# Crystals of three elements: effective electron mass and density

Below you'll find the effective electron mass and density of 8 crystals of three elements. Everything was calculated in the unnamed plane-wave code at the r2SCAN+rVV10 level.

| crystal | electron mass (mₑ) | density (g/cm³) |
|---|---|---|
| ScInTe3 (Cmc2_1) | 0.479 | 5.458 |
| YNbO4 (P2_1) | 1.536 | 5.747 |
| Na3V6N11 (P4bm) | 1.586 | 3.215 |
| MoTe4Br (P-1) | 0.435 | 6.218 |
| BaZnF4 (Cmc2_1) | 0.518 | 5.324 |
| W2Te3Se (Cm) | 0.492 | 9.368 |
| HfPdS4 (P2/m) | 0.441 | 5.586 |
| SnAsBr (P3m1) | 0.382 | 5.323 |

If you try to line up density against effective electron mass here, no pattern really shows up. If you split off the 3 crystals that contain tellurium, their average density is 7.015 g/cm³, compared with 5.039 g/cm³ for the others.